Density and formation energy for crystals of space group Amm2

We calculated density and formation energy for 10 crystals of space group Amm2. The method was rev-vdW-DF2. The program was CP2K. The results are listed below. Mean atomic masses were not calculated by the method. They are taken from the formula.

| crystal | density (g/cm³) | formation energy (eV/atom) | mean atomic mass (u) |
|---|---|---|---|
| GeSn4C3 | 6.09 | 0.8818 | 73 |
| GaB3Sb4 | 5.73 | 0.4296 | 74 |
| HfRh3Ir3As4 | 12.96 | -0.2200 | 124 |
| Ta2Ru3MoSi3 | 10.76 | -0.4800 | 94 |
| Ca2GaPb | 5.05 | -0.5062 | 89 |
| ZrTiGe2 | 6.56 | -0.5295 | 71 |
| Ca2GaSi | 2.95 | -0.5427 | 44 |
| Ca2GaSn | 3.88 | -0.5984 | 67 |
| Ca2GaGe | 3.58 | -0.6268 | 56 |
| Hf2Ru3MoSi3 | 10.29 | -0.7210 | 93 |

The density ranges from 2.95 g/cm³ for Ca2GaSi to 12.96 g/cm³ for HfRh3Ir3As4. The mean atomic masses mostly follow the densities. A crystal with a higher density usually has a higher mean atomic mass. ZrTiGe2 and Ca2GaPb are one exception to this. The density of ZrTiGe2 is higher (6.56 g/cm³ against 5.05 g/cm³). Its mean atomic mass is lower (71 u against 89 u). Of the two, Ca2GaPb has heavier atoms. It is still the less dense crystal. Its atoms take up more room, at 29.38 Å³ per atom against 18.00 Å³ for ZrTiGe2. Density is mean atomic mass divided by volume per atom, so this explains the difference. For the 5 crystals that contain gallium, the density averages 4.24 g/cm³. For all others it averages 9.33 g/cm³.